The table lists the maximum zone-centre phonon frequency without LO shift, shear modulus and longitudinal speed of sound of 14 crystals with the fluorite structure, calculated with PBE in VASP.

```
crystal  max. phonon at Γ, no LO shift (cm⁻¹)  shear modulus (GPa)  longitudinal speed of sound (km/s)
VH2                                   1349.94                 92.7                               7.969
ZrO2                                   548.44                103.7                               7.817
NiSi2                                  312.48                 47.3                               6.615
NbH2                                  1266.49                 81.5                               6.576
CaF2                                   307.39                 38.3                               6.477
TiAl2                                  314.25                  7.9                               5.377
CdF2                                   284.54                 27.5                               4.667
LaH2                                   936.55                 34.0                               4.562
BaF2                                   236.45                 24.1                               4.255
BaCl2                                  153.99                 11.8                               3.611
PbF2                                   239.68                 22.9                               3.602
HgF2                                   224.87                 11.9                               3.417
LiGa2                                  395.19                  7.4                               3.152
BaBr2                                   97.72                  9.2                               2.942
```

- The longitudinal speed of sound and the maximum zone-centre phonon frequency without LO shift broadly increase together across the table.
- Compare NiSi2 and LaH2. The longitudinal speed of sound is higher for NiSi2 (6.615 km/s) than for LaH2 (4.562 km/s), while the maximum zone-centre phonon frequency without LO shift is lower for NiSi2 (312.48 cm⁻¹) than for LaH2 (936.55 cm⁻¹).
- The same holds for CdF2 relative to LiGa2. At 4.667 km/s, its longitudinal speed of sound is higher than the 3.152 km/s of LiGa2, yet its maximum zone-centre phonon frequency without LO shift, 284.54 cm⁻¹, is lower than the 395.19 cm⁻¹ of LiGa2.
- VH2 shows the highest maximum zone-centre phonon frequency without LO shift of the set, 1349.94 cm⁻¹, and BaBr2 the lowest, 97.72 cm⁻¹.
- Dividing the table by whether the crystals contain hydrogen gives 3 crystals with a mean maximum zone-centre phonon frequency without LO shift of 1184.33 cm⁻¹ and a remainder with a mean of 283.18 cm⁻¹.